Results for crystals that contain iron: formation energy, elastic constant C44 and density

For this sheet I ran SevenNet-l3i5 calculations in SevenNet 0.13.0 on 12 crystals that contain iron. The table gives the resulting formation energy, elastic constant C44 and density.

| crystal | structure | formation energy (eV/atom) | C44 (GPa) | density (g/cm³) |
|---|---|---|---|---|
| FeCu2MoSb2 | P4mm | 0.2627 | 8.47 | 8.695 |
| FePtP | P-62m | -0.2749 | 28.63 | 11.159 |
| FeCoNi6 | R-3m | 0.0505 | 38.06 | 8.920 |
| TlFeCo2 | Heusler | 0.3247 | 47.61 | 11.352 |
| FeNiRu2Si8 | R3m | -0.4100 | 51.94 | 5.387 |
| ZnFe2Ru | Heusler | 0.0881 | 56.09 | 8.915 |
| Fe3Pd | Cu3Au type | -0.0182 | 56.34 | 8.726 |
| Fe3Pt | Cu3Au type | -0.1531 | 58.12 | 11.516 |
| Fe7Pd6Pt | P4/mmm | -0.1260 | 68.38 | 10.329 |
| CrAlFe2 | Heusler | -0.2387 | 80.44 | 6.948 |
| FeCo | CsCl type | -0.0406 | 91.67 | 8.300 |
| Fe5Mo3 | Im-3m | 0.0558 | 122.52 | 9.364 |

I find the highest elastic constant C44 for Fe5Mo3 (122.52 GPa) and the lowest for FeCu2MoSb2 (8.47 GPa). Knowing the elastic constant C44 of a crystal in this table tells me little about its formation energy.